## Computed minimum direct gap, electron affinity and ionisation energy for a set of films with (110) faces that contain oxygen

Calculated values (HSE06@PBE, GPAW) of the minimum direct gap, electron affinity and ionisation energy for 11 films with (110) faces that contain oxygen follow. The geometries come from a prior relaxation with LDA.

```
crystal        crystal structure                    film  minimum direct gap (eV)  electron affinity (eV)  ionisation energy (eV)
MgO(110)             zinc blende                   8.0 Å                      4.7                    2.30                     6.8
SiO2(110)                 rutile                   8.8 Å                      5.6                    3.44                     9.1
NbBO4(110)              I4_1/amd                   8.7 Å                      4.9                    4.22                     9.1
MgZnO2(110)               P4/mmm                  12.6 Å                      4.6                    2.57                     5.8
In2Si2O7(110)               C2/m                   5.1 Å                      4.2                    4.51                     8.6
ZrHfO4(110)               I4_1/a                   5.3 Å                      4.7                    1.51                     6.2
Ta2O5(110)                  Cmmm                   3.7 Å                      4.8                    3.18                     7.9
CsKO(110)           half-Heusler                   4.7 Å                      2.3                    1.11                     3.4
SrO(110)               rock salt                   7.2 Å                      3.3                    1.16                     4.3
Si2N2O(110)                    –  14 Å, N at the surface                      5.5                    2.39                     7.7
GaPO4(110)                C222_1                   4.8 Å                      6.5                    3.24                     9.7
```

Minimum direct gap ranges from 2.3 eV for CsKO(110) to 6.5 eV for GaPO4(110). Crystals with a larger minimum direct gap mostly have a higher ionisation energy as well. The tendency fails for MgO(110) and In2Si2O7(110). Although MgO(110) has the larger minimum direct gap (4.7 eV against 4.2 eV), its ionisation energy is lower (6.8 eV against 8.6 eV).